### Films with (110) faces that contain niobium and their work function, surface energy and density of states near the Fermi level

So what we're looking at is work function, surface energy and density of states near the Fermi level for 10 films with (110) faces that contain niobium, all calculated with PBE in Quantum ESPRESSO.

```
crystal,crystal structure,film,work function (eV),surface energy (J/m²),DOS within 0.2 eV of the Fermi level (states/eV per atom)
TaNbW3(110),I4mm,6.8 Å,4.72,3.020,1.07
NbAlRu2(110),P4/mmm,11.0 Å,4.58,2.167,0.45
TaNbTc2(110),Heusler,9.0 Å,4.58,2.837,0.82
Nb(110),bcc,18.7 Å,4.50,2.055,1.42
NbAl3Pt2(110),Pmc2_1,11.2 Å,4.48,1.760,0.55
NbW(110),Cmme,9.2 Å,3.96,2.925,0.98
NbMnN(110),I4_1md,4.5 Å,3.47,1.884,0.69
Nb6C5(110),C2/m,9.1 Å,3.34,2.710,0.52
Ti3NbN4(110),P4/mmm,10.8 Å,2.99,1.159,0.43
ZrNbCN(110),P4/mmm,9.1 Å,2.98,1.253,0.41
```

So surface energy and density of states near the Fermi level tend to rise together, and a higher surface energy generally means a higher density of states near the Fermi level. Against the trend, TaNbTc2(110) has a higher surface energy than Nb(110), 2.837 J/m² against 2.055 J/m², and a density of states near the Fermi level that is lower, 0.82 states/eV per atom against 1.42 states/eV per atom. Another case of the same kind is NbAlRu2(110) next to NbAl3Pt2(110). Here NbAlRu2(110) sits at 2.167 J/m² in surface energy and NbAl3Pt2(110) at 1.760 J/m², so NbAlRu2(110) is the one whose surface energy is higher. Even so, NbAlRu2(110) has a density of states near the Fermi level of 0.45 states/eV per atom, which is lower than the 0.55 states/eV per atom of NbAl3Pt2(110). Averaged over the 3 crystals that contain nitrogen, the density of states near the Fermi level is 0.51 states/eV per atom, while the others come to 0.83 states/eV per atom.